# A table of volume per atom, density and band gap for crystals that contain tellurium

The following table gives 13 crystals that contain tellurium together with their volume per atom, density and band gap, as obtained from PBEsol calculations run in VASP 6.6.1.

```
crystal        structure  volume per atom (Å³)  density (g/cm³)  band gap (eV)
ZnTe                 R3m                 27.95             5.73          1.255
Zn3CdTe4            Amm2                 29.50             5.76          0.903
MgCd2HgTe4           I-4                 34.09             5.85          0.668
Mg5ZnHg2Te4S4         P1                 27.41             4.64          0.470
Cd4TeSeS2           Pmm2                 27.80             5.38          0.374
Cd8Te3Se4S          P3m1                 29.91             5.66          0.316
Zn3Cd3Te4SeS          P1                 28.35             5.64          0.274
Zn2Hg2TeSe2S        P3m1                 26.03             6.77          0.000
Sn3TeSe2           P-3m1                 27.81             6.39          0.000
SnSb2Te4           I-4m2                 32.57             6.36          0.000
Hg2TeS            P6_3mc                 29.95             7.77          0.000
Sn6Te5Se            P2/m                 30.29             6.53          0.000
In2Ag2Te3Se           Pm                 31.58             5.96          0.000
```

Crystals with a larger band gap tend to have a lower density, although the trend is not strict. One exception is worth pointing out: MgCd2HgTe4 has a larger band gap than Zn3Cd3Te4SeS (0.668 eV against 0.274 eV), but its density is higher, 5.85 g/cm³ compared with 5.64 g/cm³. It helps to split the table in two. Of the crystals, 3 contain tin, and their mean band gap is 0.000 eV, whereas the other crystals have a mean of 0.426 eV.